**Point defects in crystals that contain silicon and their distance to the site's neighbours and change in volume per atom**

So what we're looking at is distance to the site's neighbours and change in volume per atom for 11 point defects in crystals that contain silicon, all calculated with PET-OMAD-S in UPET 0.3.1.

| crystal | crystal structure | defect | mean distance to neighbours (Å) | change in volume (%) |
|---|---|---|---|---|
| Si4GeSn2C5 | Cm | B-doped, cell of 36 atoms | 1.72 | -2.1 |
| SiGePbC | R3m | 14.3% N | 1.77 | 0.6 |
| MoSi5C6 | Cm | N-doped, cell of 36 atoms | 1.92 | -0.6 |
| Si3Ge | C2/m | Al-doped, cell of 32 atoms | 2.43 | 0.5 |
| Si4Ge | Cm | Mg-doped, cell of 30 atoms | 2.55 | 2.0 |
| Si | I4_1/amd | Sb-doped, −0.8% biaxial strain in the (001) plane, cell of 32 atoms | 2.56 | 1.1 |
| PdRuSi2 | Pmn2_1 | 25% Zn | 2.56 | 2.1 |
| Si3Ge5 | Cm | Sb-doped, cell of 32 atoms | 2.64 | 2.2 |
| Ni2Si | Pnma | 12.5% Au | 2.65 | 6.5 |
| Si4GeSn3 | P2 | 6.25% Bi | 2.79 | 2.7 |
| TiSi2 | Cmcm | As-doped, cell of 30 atoms | 2.79 | 0.7 |

The change in volume per atom spans from -2.1 % for B-doped Si4GeSn2C5 up to 6.5 % for Ni2Si with 12.5% Au. Now compare change in volume per atom with distance to the site's neighbours: crystals with a larger change in volume per atom mostly have a larger distance to the site's neighbours too. Against the trend, PdRuSi2 with 25% Zn has a larger change in volume per atom than As-doped TiSi2, 2.1 % against 0.7 %, and a distance to the site's neighbours that is smaller, 2.56 Å against 2.79 Å. Averaged over the 3 crystals that contain carbon, the change in volume per atom is -0.7 %, while the others come to 2.2 %.